We report the formation energy, bulk modulus, density of states near the Fermi level and lattice parameter a of 16 crystals of the Cu3Au type. Each value was calculated with PBEsol, as implemented in GPAW.

```
crystal  formation energy (eV/atom)  bulk modulus (GPa)  DOS within 0.2 eV of the Fermi level (states/eV per atom)  a (Å)
AlCo3                        -0.175               209.8                                                        1.6   3.54
Ti3Au                        -0.274               149.4                                                        1.6   4.02
ZrCo3                        -0.178               196.6                                                        1.2   3.69
Ti3Zn                        -0.127               122.0                                                        1.1   3.96
Mn3Si                        -0.232               236.0                                                        1.0   3.55
InIr3                         0.150               280.4                                                        1.0   3.93
CdPt3                        -0.184               222.8                                                        1.0   3.98
GaNi3                        -0.316               209.9                                                        0.9   3.54
Ni3Ge                        -0.344               220.9                                                        0.6   3.53
LaBi3                        -0.610                59.3                                                        0.6   4.94
YAu3                         -0.559               118.9                                                        0.5   4.29
TaRh3                        -0.614               290.7                                                        0.5   3.85
VZn3                         -0.071               136.6                                                        0.5   3.76
NaSn3                        -0.143                43.6                                                        0.4   4.67
YAl3                         -0.453                81.6                                                        0.3   4.22
CaSn3                        -0.455                51.2                                                        0.3   4.69
```

A larger lattice parameter a is, in most cases, accompanied by a lower bulk modulus. The trend does not hold for InIr3 and AlCo3. Although the lattice parameter a of InIr3 is larger (3.93 Å compared with 3.54 Å), its bulk modulus is higher, at 280.4 GPa against 209.8 GPa.